**Point defects in crystals that contain gallium: calculated substitution energy and maximum gap near the Fermi level**

Listed below are the substitution energy and maximum gap near the Fermi level of 13 point defects in crystals that contain gallium. All values were calculated at the r2SCAN level, with VASP used throughout.

| crystal | crystal structure | defect | substitution energy (eV) | max. gap near the Fermi level (eV) |
|---|---|---|---|---|
| GaAs | wurtzite | In-doped, cell of 36 atoms | 0.3 | 0.84 |
| AlGa3O6 | R3 | Ge-doped, cell of 40 atoms | 3.3 | 3.52 |
| ScAlGa4N6 | Cm | C-doped, cell of 36 atoms | 4.3 | 1.32 |
| Ga2O3 | C2/m | N-doped, cell of 30 atoms | 4.6 | 2.16 |
| GaAlSb2 | I-42d | Ti-doped, cell of 40 atoms | 0.9 | 0.43 |
| AlGaSbAs | Pmm2 | Ge-doped, cell of 32 atoms | 1.3 | 0.45 |
| Ga3InP4 | Amm2 | N-doped, cell of 32 atoms | 1.7 | 0.53 |
| Zn3Ga2Se6 | R3 | B-doped, cell of 33 atoms | 3.4 | 1.51 |
| GaN | wurtzite | Re-doped, cell of 36 atoms | 5.3 | 2.46 |
| Al3Ga4As7 | R3m | Si-doped, cell of 42 atoms | 2.2 | 1.18 |
| Al2GaSb3 | P3m1 | Hg-doped, cell of 24 atoms | 1.2 | 0.53 |
| InGaZnO4 | R3m | Ir-doped, cell of 49 atoms | 3.2 | 1.27 |
| Al4GaSb5 | Imm2 | Te-doped, cell of 30 atoms | 0.7 | 1.20 |

A larger maximum gap near the Fermi level is, in most cases, accompanied by a higher substitution energy. Te-doped Al4GaSb5 goes against this: its maximum gap near the Fermi level is larger than that of N-doped Ga3InP4 (1.20 eV against 0.53 eV), yet its substitution energy is lower (0.7 eV against 1.7 eV).